### Crystals that contain gallium compared by minimum optical phonon frequency, Poisson's ratio and mean nearest-neighbour distance

The table lists the minimum optical phonon frequency, Poisson's ratio and mean nearest-neighbour distance of 9 crystals that contain gallium, all calculated with PET-OMat-S+D3(BJ) in UPET.

| crystal | structure | min. optical phonon at Γ (cm⁻¹) | Poisson's ratio | mean nearest-neighbour distance (Å) |
|---|---|---|---|---|
| GaInTeSe | R3m | 39.1 | 0.2482 | 2.6517 |
| GaInSe2 | C2/m | 38.4 | 0.2464 | 2.5826 |
| Ga7Sb3As4 | R3m | 27.8 | 0.2619 | 2.5079 |
| Ga2CdGeAs4 | I-42m | 43.0 | 0.2883 | 2.4763 |
| Ga2SeS | P-6m2 | 20.4 | 0.2261 | 2.4109 |
| Al2Ga5InP8 | Cm | 49.5 | 0.2646 | 2.3663 |
| GaAsP2 | Cm | 70.0 | 0.2046 | 2.3596 |
| LiGa2AgS4 | I-42m | 59.3 | 0.3328 | 2.3332 |
| Sc5AlGaN7 | Cm | 115.8 | 0.2287 | 2.1568 |

Sc5AlGaN7 has the highest minimum optical phonon frequency in the table, 115.8 cm⁻¹, and Ga2SeS has the lowest minimum optical phonon frequency, 20.4 cm⁻¹. Crystals with a larger mean nearest-neighbour distance mostly have a lower minimum optical phonon frequency. Compare GaInTeSe and Ga2SeS. The mean nearest-neighbour distance of GaInTeSe is larger, 2.6517 Å against 2.4109 Å, but its minimum optical phonon frequency is higher: 39.1 cm⁻¹ against 20.4 cm⁻¹. The mean minimum optical phonon frequency comes to 32.6 cm⁻¹ for the 3 crystals that contain selenium, against 60.9 cm⁻¹ for the rest.